Calculated maximum zone-centre phonon frequency without LO shift, formation energy and bulk modulus of crystals of space group P4/mmm that contain oxygen

The following table collects calculated values of the maximum zone-centre phonon frequency without LO shift, formation energy and bulk modulus for 9 crystals of space group P4/mmm that contain oxygen. Each value was obtained with MACE-MPA-0, as implemented in MACE.

| crystal | max. phonon at Γ, no LO shift (cm⁻¹) | formation energy (eV/atom) | bulk modulus (GPa) |
|---|---|---|---|
| RbLaHf2O6 | 769 | -3.4258 | 170.88 |
| BaTiSO2 | 350 | -2.4873 | 112.39 |
| Nb3SnPb2O9 | 468 | -2.0394 | 185.33 |
| KYSn2O6 | 740 | -2.1740 | 152.93 |
| RbLaGe2O6 | 626 | -2.1958 | 160.88 |
| BaHfGa2O6 | 774 | -2.3175 | 164.54 |
| KLaSn2O6 | 704 | -2.2705 | 147.54 |
| NdTiSO2 | 367 | -2.5541 | 144.42 |
| BaPbO2 | 255 | -1.8410 | 77.43 |

Crystals with a higher bulk modulus tend to have a higher maximum zone-centre phonon frequency without LO shift as well. The tendency does not hold for Nb3SnPb2O9 and KYSn2O6: Nb3SnPb2O9 has the higher bulk modulus, 185.33 GPa against 152.93 GPa, but a lower maximum zone-centre phonon frequency without LO shift, 468 cm⁻¹ against 740 cm⁻¹.